## Results for crystals of two elements: Debye temperature, volume per atom and Young's modulus

Here we report calculated Debye temperature, volume per atom and Young's modulus for 12 crystals of two elements. All values come from rev-vdW-DF2 calculations run in VASP.

| crystal | structure | elastic Debye temperature (K) | volume per atom (Å³) | Young's modulus (GPa) |
|---|---|---|---|---|
| TiN | rock salt | 933.2 | 9.5 | 476.8 |
| ScN | rock salt | 900.3 | 11.3 | 389.6 |
| CO | rock salt | 1047.2 | 7.8 | 290.3 |
| MnPt3 | Cu3Au type | 313.6 | 14.9 | 252.3 |
| ZnO | wurtzite | 393.4 | 12.1 | 110.4 |
| ZnS | P6_222 | 376.4 | 17.9 | 102.3 |
| YZn | CsCl type | 284.7 | 22.3 | 85.6 |
| PbS | rock salt | 228.3 | 26.5 | 80.1 |
| PbS | NiAs type | 207.2 | 26.8 | 66.8 |
| CuTe | NiAs type | 192.3 | 20.6 | 52.5 |
| SiSe2 | I-42d | 226.5 | 25.6 | 40.7 |
| P2O3 | Fd-3m | 198.7 | 16.6 | 12.9 |

The Young's modulus ranges from 12.9 GPa for P2O3 to 476.8 GPa for TiN. On the whole, the Young's modulus rises with the Debye temperature. One departure concerns CO and TiN. With 1047.2 K, CO has a higher Debye temperature than TiN with 933.2 K, but its Young's modulus is lower: 290.3 GPa compared with 476.8 GPa.